# The basal-plane phonon-limited resistivities at 300 K of crystals of two elements

Using the unnamed code and PBEsol, we obtained the basal-plane phonon-limited resistivities at 300 K of 17 crystals of two elements, listed in the table that follows. Unlike the calculated values, the mean atomic mass comes from the formula rather than from the calculations.

```
crystal  structure  mean atomic mass (u)  basal-plane phonon-limited resistivity at 300 K (μΩ cm)
Ti2Ga     P6_3/mmc                  55.2                                                       90
W2C          P-31m                 126.6                                                       39
ScHf5        P-62m                 156.2                                                       35
LaAl4       I4/mmm                  49.4                                                       22
Ni3Ge     P6_3/mmc                  62.2                                                       21
Al2Ni        P-62m                  37.6                                                       17
Ti3C2         R-3m                  33.5                                                       14
CaZn5       P6/mmm                  61.2                                                       14
VIr3      P6_3/mmc                 156.9                                                       13
CuPt      I4_1/amd                 129.3                                                       12
MgPd3       I4/mmm                  85.9                                                       12
RhRu5          R32                 101.4                                                       10
Cu5Pt3        R-3m                 112.9                                                        8
SnAs          I4mm                  96.8                                                        7
Al6Cu          R-3                  32.2                                                        6
AlCu          R-3m                  45.3                                                        5
AlCu3        P-6m2                  54.4                                                        5
```

The basal-plane phonon-limited resistivity at 300 K and the mean atomic mass vary largely independently of each other across the table.